### Calculated mean nearest-neighbour distance and band gap: films that contain fluorine

The table below lists the mean nearest-neighbour distance and band gap of 20 films that contain fluorine, calculated with PBEsol in the unnamed code.

| crystal | crystal structure | film | mean nearest-neighbour distance (Å) | band gap (eV) |
|---|---|---|---|---|
| Sr10Br2N5F3(001) | – | 13 Å, Br at the surface | 2.57 | 1.106 |
| Sr10N5Cl2F3(001) | – | 13 Å, Cl at the surface | 2.56 | 1.207 |
| BaAlGeF(101) | P4/nmm | 15.5 Å | 2.55 | 0.000 |
| PbClF(100) | P4/nmm | 8.1 Å | 2.52 | 3.799 |
| La2SeNF(110) | C2/m | 15.1 Å | 2.44 | 2.082 |
| SrF2(110) | fluorite | 10.2 Å | 2.44 | 5.603 |
| ThNa2F6(10-10) | P-62m | 10.4 Å | 2.27 | 6.531 |
| CsAgF3(100) | I4/mcm | 12.6 Å | 2.25 | 0.000 |
| KYF4(11-20) | R-3m | 6.0 Å | 2.22 | 6.381 |
| Si3SnF(100) | – | 13 Å, H-capped, F at the surface | 2.12 | 0.633 |
| BaZnF4(010) | Cmc2_1 | 21.8 Å | 2.10 | 4.630 |
| BaMgF4(010) | Cmc2_1 | 21.9 Å | 2.08 | 6.678 |
| KNaRhF6(10-10) | – | 10 Å, Na at the surface | 2.05 | 0.000 |
| InF3(11-20) | R-3c | 13.5 Å | 2.05 | 2.856 |
| RbSbF6(11-20) | R-3 | 7.7 Å | 2.02 | 5.333 |
| K2SiF6(110) | Fm-3m | 5.7 Å | 1.92 | 6.924 |
| BaNiF6(11-20) | R-3m | 7.3 Å | 1.90 | 1.408 |
| LiAgF4(001) | P2_1/c | 12.1 Å | 1.89 | 0.614 |
| GaInF6(11-20) | R-3 | 10.3 Å | 1.89 | 3.272 |
| Li4VNiO4F2(100) | – | 9 Å, Ni at the surface | 1.82 | 0.000 |

The band gap does not follow the mean nearest-neighbour distance in any clear way here. K2SiF6(110) (mean nearest-neighbour distance 1.92 Å, band gap 6.924 eV) and BaNiF6(11-20) (mean nearest-neighbour distance 1.90 Å, band gap 1.408 eV) show that two crystals with nearly equal mean nearest-neighbour distance can differ clearly in band gap.